The following table holds volume per atom, density and formation energy of 10 crystals of space group Imm2, as computed with PBE in VASP. The column of mean atomic mass comes from the chemical formula alone.

```
crystal     mean atomic mass (u)  volume per atom (Å³)  density (g/cm³)  formation energy (eV/atom)
AlGa2Sb2N                     71                  22.2              5.3                      −0.040
In3SbP2                       88                  29.5              5.0                      −0.167
Al2InSbAs2                    73                  27.5              4.4                      −0.287
KInCuS3                       52                  22.2              3.9                      −0.360
AlGa4PN4                      39                  13.1              5.0                      −0.440
Ta3Nb5N8                      70                  10.7             10.8                      −1.122
Cs2SnI4Br2                   117                  46.0              4.2                      −1.147
ZrTaNbN3                      68                  11.2             10.0                      −1.219
YSc3AlN5                      32                  11.6              4.6                      −1.621
Mg2BeO3                       18                  10.3              2.8                      −2.585
```

The table shows the volume per atom mostly following the mean atomic mass: higher mean atomic mass, larger volume per atom. Ta3Nb5N8 and AlGa4PN4 do not fit the tendency. With the higher mean atomic mass (70 u against 39 u), Ta3Nb5N8 still has the smaller volume per atom (10.7 Å³ against 13.1 Å³). Cs2SnI4Br2 has the largest volume per atom in the table, at 46.0 Å³, and Mg2BeO3 the smallest, at 10.3 Å³. We split the table: 5 crystals contain nitrogen and average 13.8 Å³ for the volume per atom, the remaining ones 27.1 Å³.

Calculated with PBE, volumes are usually slightly too large and densities slightly too low.